Computed band gap, Poisson's ratio and shear modulus for crystals that contain oxygen

Calculations with LDA, carried out in CP2K, provide the band gap, Poisson's ratio and shear modulus of the 6 crystals that contain oxygen listed in the table below.

<table>
<tr><th>crystal</th><th>structure</th><th>band gap (eV)</th><th>Poisson's ratio</th><th>shear modulus (GPa)</th></tr>
<tr><td>CuO</td><td>zinc blende</td><td>0.000</td><td>0.448</td><td>18.58</td></tr>
<tr><td>CuO</td><td>wurtzite</td><td>0.000</td><td>0.436</td><td>21.94</td></tr>
<tr><td>CuPbO2</td><td>P4mm</td><td>0.000</td><td>0.293</td><td>29.99</td></tr>
<tr><td>SiCO4</td><td>F-43m</td><td>6.746</td><td>0.339</td><td>67.48</td></tr>
<tr><td>Ca3MgO4</td><td>P4/mmm</td><td>3.640</td><td>0.212</td><td>91.11</td></tr>
<tr><td>ZrSnO4</td><td>P2_1/c</td><td>3.008</td><td>0.314</td><td>100.52</td></tr>
</table>

Among the 3 crystals that contain copper, the band gap averages 0.000 eV, whereas the remaining crystals average 4.465 eV. A tendency can be observed for the band gap to be larger in crystals whose shear modulus is higher, though not without exceptions. Compared with SiCO4, ZrSnO4 has the higher shear modulus (100.52 GPa against 67.48 GPa) and nevertheless the smaller band gap (3.008 eV against 6.746 eV), contrary to the tendency. As is common for LDA, the calculated band gaps are typically smaller than the measured values.